## Computed values for point defects in crystals that contain palladium: substitution energy and change in volume per atom

The table lists the substitution energy and change in volume per atom of 16 point defects in crystals that contain palladium, calculated with PET-OMat-S in UPET 0.3.1.

```
crystal     crystal structure                      defect  substitution energy (eV)  change in volume (%)
Mg2Pd3Si                 R-3m  Bi-doped, cell of 24 atoms                       1.8                   5.2
PdS2                     Pa-3  Te-doped, cell of 24 atoms                       0.3                   2.9
LiPd3              Cu3Au type  In-doped, cell of 32 atoms                      -0.5                   2.1
ZrTi2PdSi4                 Pm  Au-doped, cell of 32 atoms                       1.3                   0.9
ThAl8Pd4               I4/mmm  Ag-doped, cell of 26 atoms                       1.7                   0.9
BaPd2P2                  Fmmm  Se-doped, cell of 30 atoms                       0.0                   0.7
PdSe2                    Pa-3  Br-doped, cell of 24 atoms                       0.4                   0.4
In7Pd3                  Im-3m  Pt-doped, cell of 40 atoms                      -0.2                  -0.1
Ti2Pd                  I4/mmm  Pt-doped, cell of 27 atoms                      -0.8                  -0.1
TiPdGe                  P-62m  Si-doped, cell of 27 atoms                      -0.4                  -0.5
Ti2PdPt9               P4/mmm  Cu-doped, cell of 24 atoms                       0.4                  -0.8
TiPd2                  I4/mmm  Ni-doped, cell of 27 atoms                       0.4                  -1.0
Pd2Pt                   P-3m1  Ni-doped, cell of 24 atoms                       0.1                  -1.0
YAlPd                   P-62m  Co-doped, cell of 27 atoms                       1.4                  -1.2
CdPd5Se                P4/mmm  Co-doped, cell of 28 atoms                       1.8                  -1.3
Ga5Pd                  I4/mcm  Ni-doped, cell of 24 atoms                       0.5                  -1.9
```

The substitution energy does not rise or fall with the change in volume per atom in any consistent manner here. The defects are neutral, and their energies are for atoms exchanged with the pure elements.